# Crystals that contain mercury compared by minimum direct gap, density and volume per atom

We ran PBEsol calculations in GPAW for 17 crystals that contain mercury, and the table gives their minimum direct gap, density and volume per atom.

\begin{tabular}{lrrrr}
\hline
crystal & structure & minimum direct gap (eV) & density (g/cm³) & volume per atom (Å³) \\
\hline
HgH2 & rutile & 2.56 & 7.69 & 14.592 \\
ZnHgSiSe2S2 & P-4 & 1.40 & 5.38 & 22.757 \\
Zn3HgS4 & Cm & 1.16 & 5.27 & 20.662 \\
Li2HgSiTeSe3 & Cm & 1.07 & 5.02 & 25.102 \\
Zn3Be2HgS6 & P3m1 & 0.97 & 4.55 & 18.471 \\
Zn2HgS3 & Imm2 & 0.94 & 5.61 & 21.091 \\
HgPbSeS & Pmm2 & 0.92 & 6.79 & 31.697 \\
Zn4HgTe5 & I-4 & 0.83 & 6.31 & 28.968 \\
HgPb4SeS4 & Cm & 0.78 & 7.92 & 25.921 \\
MgHgS2 & P6\_3mc & 0.76 & 4.99 & 24.053 \\
ZrCuAgHgS4 & I-4 & 0.73 & 5.52 & 22.236 \\
Hg2PbSeS2 & I-4m2 & 0.50 & 7.03 & 29.596 \\
Cd2HgS3 & Imm2 & 0.47 & 5.79 & 24.931 \\
Cu2HgI4 & P-42m & 0.41 & 6.10 & 32.470 \\
MgCdHgTe3 & P3m1 & 0.37 & 5.88 & 33.885 \\
Cd3HgTe4 & Pm & 0.30 & 6.39 & 34.040 \\
Cd2HgSeS2 & Imm2 & 0.24 & 6.05 & 26.010 \\
\hline
\end{tabular}

In most pairs, the crystal with the larger volume per atom has the smaller minimum direct gap. An exception appears with HgPbSeS (volume per atom 31.697 Å³, minimum direct gap 0.92 eV) and Cd2HgS3 (volume per atom 24.931 Å³, minimum direct gap 0.47 eV): the crystal with the larger volume per atom, HgPbSeS, has the larger minimum direct gap. Li2HgSiTeSe3 and ZrCuAgHgS4 also go against the tendency. The volume per atom of Li2HgSiTeSe3 is larger, at 25.102 Å³ compared with 22.236 Å³ for ZrCuAgHgS4, but its minimum direct gap is larger, with 1.07 eV against 0.73 eV. Calculations of this kind do not show whether all of these crystals can be made, and some of them exist only on paper.